Using the unnamed code with r2SCAN, I calculated the elastic constant C44 and bulk modulus of 14 crystals of three elements, and these are the values.

<table>
<tr><th>crystal</th><th>structure</th><th>C44 (GPa)</th><th>bulk modulus (GPa)</th></tr>
<tr><td>CsRbBr2</td><td>P4/mmm</td><td>7.26</td><td>16</td></tr>
<tr><td>MgZn2Te3</td><td>P3m1</td><td>16.34</td><td>45</td></tr>
<tr><td>Sn3PbSe4</td><td>Pm-3m</td><td>18.58</td><td>54</td></tr>
<tr><td>Ge3SeS2</td><td>P-3m1</td><td>69.10</td><td>66</td></tr>
<tr><td>MgZn2S3</td><td>P3m1</td><td>23.53</td><td>71</td></tr>
<tr><td>Zr2HfC</td><td>P6_3/mmc</td><td>64.64</td><td>128</td></tr>
<tr><td>ScAgO2</td><td>R-3m</td><td>11.19</td><td>137</td></tr>
<tr><td>MgZn3O4</td><td>P3m1</td><td>41.75</td><td>143</td></tr>
<tr><td>CdTiO3</td><td>R3c</td><td>56.25</td><td>150</td></tr>
<tr><td>HfCdO3</td><td>R3c</td><td>84.49</td><td>187</td></tr>
<tr><td>TaNbW2</td><td>P4/mmm</td><td>58.76</td><td>251</td></tr>
<tr><td>ZnWN2</td><td>P6_3/mmc</td><td>65.43</td><td>289</td></tr>
<tr><td>CrMoC2</td><td>P4/mmm</td><td>130.51</td><td>298</td></tr>
<tr><td>TiNbN2</td><td>P-3m1</td><td>112.49</td><td>311</td></tr>
</table>

CrMoC2 has the highest elastic constant C44 in the table (130.51 GPa), and CsRbBr2 has the lowest elastic constant C44 (7.26 GPa). The elastic constant C44 and the bulk modulus tend to go together: a higher elastic constant C44 mostly comes with a higher bulk modulus. Ge3SeS2 and MgZn3O4 go against this. Ge3SeS2 has the higher elastic constant C44 of the two (69.10 GPa against 41.75 GPa), but its bulk modulus of 66 GPa is lower than the 143 GPa of MgZn3O4. I also see the tendency broken for Sn3PbSe4 against ScAgO2. With 18.58 GPa, Sn3PbSe4 has a higher elastic constant C44 than ScAgO2 (11.19 GPa), while its bulk modulus (54 GPa) is lower than that of ScAgO2 (137 GPa). For the 3 crystals that contain magnesium, the elastic constant C44 averages 27.21 GPa, while the others average 61.70 GPa.